Calculated surface energy and ionisation energy for a set of films that contain indium

Listed below are 12 films that contain indium together with their surface energy and ionisation energy. These quantities were computed with PBEsol, and the calculations were run in CP2K.

```
crystal           crystal structure    film  surface energy (J/m²)  ionisation energy (eV)
YScInN3(100)                   C2/m  14.7 Å                    2.3                     3.3
Y2ScInN4(110)                  P4mm   9.5 Å                    1.0                     3.6
InAlN2(110)                  P4/mmm   4.4 Å                    0.8                     3.9
Al2GaInN4(100)                  I-4   4.6 Å                    2.2                     4.4
GaInCu2O4(11-20)              P-3m1   4.7 Å                    0.9                     4.7
Ga2In2SbAs3(010)                 Cm   8.5 Å                    0.5                     4.8
InCuO2(11-20)                  R-3m   6.6 Å                    1.0                     4.8
AlInSbP(11-20)                 P3m1   8.5 Å                    0.3                     4.9
InN(110)                zinc blende  10.6 Å                    1.5                     5.2
Sr2InPO6(110)                 Fm-3m  10.9 Å                    1.7                     5.4
In2O3(0001)                    R-3c   4.8 Å                    1.3                     5.7
Ga5InN6(10-10)                 P31m   4.9 Å                    1.9                     5.9
```

The values of the surface energy span the interval between 0.3 J/m², found for AlInSbP(11-20), and 2.3 J/m², found for YScInN3(100). The ionisation energy does not follow the surface energy in any recognizable way across the crystals listed. Taken as a group, the 6 crystals that contain nitrogen reach a mean surface energy of 1.6 J/m². The mean for the rest of the table is 0.9 J/m².